For 12 point defects in crystals that contain carbon, this entry gives maximum shift of a host atom, density of states near the Fermi level and outward shift of the neighbours as obtained from PBEsol calculations in VASP 6.6.1.

| crystal | crystal structure | defect | max. shift of a host atom (Å) | DOS within 0.4 eV of the Fermi level (states/eV per atom) | mean outward shift of neighbours (Å) |
|---|---|---|---|---|---|
| ZrHfC2 | R-3m | C vacancy, cell of 27 atoms | 0.084 | 0.199 | 0.081 |
| Zr2CN | P4/nmm | N vacancy, cell of 31 atoms | 0.086 | 0.234 | 0.076 |
| HfTaC2 | P4/mmm | C vacancy (next to 2 Hf and 4 Ta), cell of 31 atoms | 0.131 | 0.243 | 0.101 |
| Ti2CN | Pmmn | C-on-N antisite, cell of 32 atoms | 0.016 | 0.261 | -0.008 |
| TiNbC2 | R-3m | Nb vacancy, cell of 27 atoms | 0.063 | 0.282 | 0.051 |
| HfTi3C2N2 | Pmmm | N vacancy (next to 2 Hf and 4 Ti), cell of 31 atoms | 0.102 | 0.282 | 0.086 |
| Hf4CN3 | I4/mmm | N vacancy (site 1 of 2), cell of 31 atoms | 0.056 | 0.283 | 0.053 |
| Zr3TaC4 | R-3m | Zr vacancy (site 2 of 2), cell of 31 atoms | 0.086 | 0.298 | 0.083 |
| Nb4CN3 | P-3m1 | N vacancy (site 2 of 2), cell of 31 atoms | 0.052 | 0.330 | 0.004 |
| Ta4CN | P-3m1 | N-on-C antisite, cell of 24 atoms | 0.006 | 0.373 | -0.001 |
| CrMoC2 | P-3m1 | Mo vacancy, cell of 35 atoms | 0.069 | 0.537 | 0.038 |
| Sc3SnC | Pm-3m | Sn vacancy, cell of 34 atoms | 0.037 | 0.618 | 0.027 |

Crystals with a larger maximum shift of a host atom tend to have a larger outward shift of the neighbours as well. Against the trend, the Mo vacancy in CrMoC2 combines a larger maximum shift of a host atom than the N vacancy in Hf4CN3 (0.069 Å versus 0.056 Å) with a smaller outward shift of the neighbours (0.038 Å versus 0.053 Å). In this set the maximum shift of a host atom is largest for the C vacancy in HfTaC2 (0.131 Å) and smallest for the N-on-C antisite in Ta4CN (0.006 Å). Among the 4 crystals that contain hafnium, the maximum shift of a host atom averages 0.093 Å. The remaining crystals average 0.052 Å.